## Data brief on point defects in crystals that contain mercury: distance to the site's neighbours and change in volume per atom

The table holds calculated distance to the site's neighbours and change in volume per atom for 9 point defects in crystals that contain mercury. All runs used PBE in VASP 6.6.1.

```
crystal,crystal structure,defect,mean distance to neighbours (Å),change in volume (%)
RbHg4As3,P4/mmm,8.33% Se,2.44,3.73
Zn2Cd2HgS5,R3m,20% Bi,2.78,9.34
Zn5HgSe3S3,P3m1,"Sb-doped, cell of 36 atoms",2.67,1.79
ZnCd3Hg2Te6,P3m1,25% In,2.95,1.49
Cd4Hg2Se3S3,P3m1,25% Ga,2.51,-0.84
HgTe,zinc blende,12.5% Sb,2.77,-0.79
CdHgSeS,R3m,14.3% As,2.61,-0.13
Mg2Hg2Te3Se,Pmm2,16.7% Sb,2.79,-0.16
Zn3CdHg2Se6,Cm,11.1% Al,2.48,1.22
```

Sorting by distance to the site's neighbours does not bring the change in volume per atom into any recognisable order. I find the largest distance to the site's neighbours for ZnCd3Hg2Te6 with 25% In (2.95 Å) and the smallest for RbHg4As3 with 8.33% Se (2.44 Å). The 3 crystals that contain tellurium have a mean distance to the site's neighbours of 2.84 Å. The others average 2.58 Å. Zn2Cd2HgS5 with 20% Bi and HgTe with 12.5% Sb share almost the same distance to the site's neighbours, at 2.78 Å and 2.77 Å, but their change in volume per atom differs, 9.34 % for Zn2Cd2HgS5 with 20% Bi and -0.79 % for HgTe with 12.5% Sb.